Calculated change in volume per atom, distance to the site's neighbours and substitution energy for silicon-doped crystals that contain nitrogen

The change in volume per atom, distance to the site's neighbours and substitution energy given here for 9 silicon-doped crystals that contain nitrogen were obtained by calculation, using SevenNet-0 as implemented in SevenNet.

<table>
<tr><th>crystal</th><th>crystal structure</th><th>defect</th><th>change in volume (%)</th><th>mean distance to neighbours (Å)</th><th>substitution energy (eV)</th></tr>
<tr><td>Y2Sc3N5</td><td>Immm</td><td>Si-doped, cell of 30 atoms</td><td>4.38</td><td>2.5671</td><td>5.581</td></tr>
<tr><td>In3SbAsN</td><td>P3m1</td><td>Si-doped, cell of 24 atoms</td><td>−0.33</td><td>2.5644</td><td>0.947</td></tr>
<tr><td>Zr3CN2</td><td>C2/m</td><td>Si-doped, cell of 24 atoms</td><td>4.19</td><td>2.4999</td><td>3.015</td></tr>
<tr><td>Sc2Al3GaN6</td><td>Amm2</td><td>Si-doped, cell of 24 atoms</td><td>13.92</td><td>2.4890</td><td>5.358</td></tr>
<tr><td>Al4PN3</td><td>Pm</td><td>Si-doped, cell of 32 atoms</td><td>3.35</td><td>2.3956</td><td>4.582</td></tr>
<tr><td>ScAl5N6</td><td>Cm</td><td>Si-doped, cell of 36 atoms</td><td>4.18</td><td>2.3636</td><td>5.692</td></tr>
<tr><td>Ga4PN3</td><td>P3m1</td><td>Si-doped, cell of 32 atoms</td><td>0.20</td><td>2.3499</td><td>1.089</td></tr>
<tr><td>Al2GaN3</td><td>Cm</td><td>Si-doped, cell of 36 atoms</td><td>−0.70</td><td>1.7911</td><td>−1.299</td></tr>
<tr><td>Al2Ga3N5</td><td>I-4m2</td><td>Si-doped, cell of 50 atoms</td><td>−0.49</td><td>1.7897</td><td>−1.450</td></tr>
</table>

The substitution energy ranges from −1.450 eV for Si-doped Al2Ga3N5 to 5.692 eV for Si-doped ScAl5N6. There is a tendency, with some exceptions, for the substitution energy to be higher in crystals where the change in volume per atom is larger. Si-doped Sc2Al3GaN6 and Si-doped ScAl5N6 go against this tendency. The change in volume per atom of Si-doped Sc2Al3GaN6 (13.92 %) is larger than that of Si-doped ScAl5N6 (4.18 %), yet its substitution energy (5.358 eV) is lower than the substitution energy of Si-doped ScAl5N6 (5.692 eV). Among the crystals, 3 contain scandium. Their mean substitution energy is 5.544 eV, compared with 1.147 eV for the others.

Each defect here is neutral, and its energy is taken relative to the pure elements, with which atoms are exchanged.